## A survey of iodine vacancies in crystals that contain iodine: computed maximum atomic spin moment and gap between filled and empty levels

Calculations with VASP 6.6.1 at the PBE level supply the maximum atomic spin moment and gap between filled and empty levels of the 13 iodine vacancies in crystals that contain iodine assembled in the table.

| crystal | crystal structure | defect | max. spin moment of an atom (μB) | gap between filled and empty levels (eV) |
|---|---|---|---|---|
| BaI2 | P-62m | I vacancy (4-fold site), cell of 26 atoms | 0.029 | 0.16 |
| Ca3PI3 | Pm-3m | I vacancy, cell of 27 atoms | 0.031 | 0.51 |
| LiIO3 | P6_3 | I vacancy, cell of 29 atoms | 0.340 | 1.11 |
| RbI | rock salt | I vacancy, cell of 31 atoms | 0.007 | 0.00 |
| GeI2 | – | I vacancy, sheet, cell of 35 atoms | 0.094 | 0.33 |
| Li2ICl | R-3m | I vacancy, cell of 27 atoms | 0.008 | 0.92 |
| LiI | wurtzite | I vacancy, −1.2% biaxial strain in the (0001) plane, cell of 35 atoms | 0.011 | 0.68 |
| CsCu2I3 | Cmcm | I vacancy (4-fold site), cell of 23 atoms | 0.074 | 0.00 |
| RbKIBr | P4/mmm | I vacancy, cell of 31 atoms | 0.009 | 0.09 |
| Li2HgI4 | P-42m | I vacancy, cell of 27 atoms | 0.234 | 0.00 |
| Cs2MnNiI6 | P-3m1 | I vacancy, cell of 29 atoms | 4.308 | 0.00 |
| Sr2H3I | P-3m1 | I vacancy, cell of 23 atoms | 0.019 | 0.00 |
| CsI | CsCl type | I vacancy, cell of 31 atoms | 0.007 | 0.02 |

Within this table, the maximum atomic spin moment and the gap between filled and empty levels show no clear relation to each other.